Calculations with revPBE in FLEUR MaX-R8.1 provided the band gaps for the 11 crystals of space group P-4m2 in the following table. Structural relaxation preceded the calculations and was done with PBE. The mean atomic mass is not a result of the calculations but follows directly from the formula.

| crystal | mean atomic mass (u) | band gap (eV) |
|---|---|---|
| ScTaO4 | 48.3 | 2.7 |
| Zn2SeS | 60.4 | 1.6 |
| LuNbO4 | 55.3 | 1.5 |
| Ga2AsP | 61.3 | 0.9 |
| ScNbO4 | 33.6 | 1.9 |
| HfTiO4 | 48.4 | 2.4 |
| In2AsP | 83.9 | 0.0 |
| GaAlP2 | 39.7 | 1.7 |
| LaTaO4 | 64.0 | 2.1 |
| SiGe2Pb | 95.1 | 0.0 |
| CdSnN2 | 64.8 | 0.0 |

There is a tendency for the band gap to be smaller where the mean atomic mass is higher. One case against the tendency: LaTaO4, with a higher mean atomic mass than LuNbO4 (64.0 u against 55.3 u), has a band gap of 2.1 eV, which is larger than the 1.5 eV of LuNbO4.

In the data for ScTaO4 and ScNbO4, too, the tendency does not hold. The mean atomic mass is higher for ScTaO4 (48.3 u) than for ScNbO4 (33.6 u), yet the band gap of ScTaO4 is larger, with 2.7 eV against 1.9 eV. Averaged over the 5 crystals that contain oxygen, the band gap is 2.1 eV, compared with 0.7 eV for the rest. LaTaO4 and CdSnN2 have nearly the same mean atomic mass (64.0 u and 64.8 u) but clearly different values of band gap (2.1 eV and 0.0 eV).